Calculated work function, maximum atomic spin moment and density of states near the Fermi level of films with (0001) faces

Listed below are the work function, maximum atomic spin moment and density of states near the Fermi level of 10 films with (0001) faces, as calculated using PBE and the VASP code. Structural relaxation had been carried out beforehand using PBEsol.

| crystal | crystal structure | film | work function (eV) | max. spin moment of an atom (μB) | DOS within 0.2 eV of the Fermi level (states/eV per atom) |
|---|---|---|---|---|---|
| Hf2Ti9In(0001) | – | 7 Å, Hf at the surface | 4.3 | 0.52 | 1.677 |
| VWSi4(0001) | – | 9 Å, V at the surface | 4.1 | 0.76 | 0.583 |
| Ti9Ga2In(0001) | – | 7 Å, Ga at the surface | 4.2 | 0.77 | 1.424 |
| Ti9InSn2(0001) | – | 7 Å, Sn at the surface | 4.2 | 0.79 | 1.268 |
| VSi2(0001) | P6_222 | 10.6 Å | 4.1 | 1.04 | 0.609 |
| Co(0001) | – | 10 Å, Co at the surface | 5.0 | 1.67 | 0.952 |
| Mn3Sn(0001) | P6_3/mmc | 6.4 Å | 4.4 | 2.36 | 1.199 |
| Fe3Sn(0001) | – | 8 Å, Sn at the surface | 4.5 | 2.38 | 0.714 |
| Fe3Ni2(0001) | R-3m | 8.1 Å | 3.8 | 3.04 | 1.273 |
| Fe2O3(0001) | R-3c | 8.8 Å | 3.8 | 3.45 | 0.765 |

- Of all entries, Fe2O3(0001) shows the largest maximum atomic spin moment, 3.45 μB, and Hf2Ti9In(0001) the smallest, 0.52 μB.
- We find no systematic dependence of the maximum atomic spin moment on the density of states near the Fermi level among these crystals.
- The 3 crystals that contain iron have a mean maximum atomic spin moment of 2.96 μB, compared with 1.13 μB for the remainder.
- Although Ti9InSn2(0001) and Fe3Ni2(0001) have nearly the same density of states near the Fermi level (1.268 states/eV per atom and 1.273 states/eV per atom), their maximum atomic spin moment differs markedly (0.79 μB and 3.04 μB).